**Calculated band gaps of crystals that contain oxygen**

The values of band gaps in this table are calculated, not measured. They come from r2SCAN runs in VASP for 7 crystals that contain oxygen. Before these calculations, each structure had been relaxed with PBEsol. The mean atomic mass needs no calculation. The formula fixes it.

```
crystal                    mean atomic mass (u)  band gap (eV)
BiClO (P4/nmm)                               87          3.023
Y8Te3SO8 (P4/mmm)                            63          1.455
Ta3NbO10 (Cm)                                57          2.363
ZrTiSnPbO6 (Imm2)                            56          1.899
ReMoO6 (P4mm)                                47          0.000
SrFeO3 (cubic perovskite)                    38          0.000
NdH3C3O6 (R3m)                               21          0.000
```

Sorting by mean atomic mass roughly sorts by band gap in the same direction. The match is not exact. Y8Te3SO8 has a higher mean atomic mass than Ta3NbO10, at 63 u against 57 u. Yet its band gap is smaller, at 1.455 eV against 2.363 eV.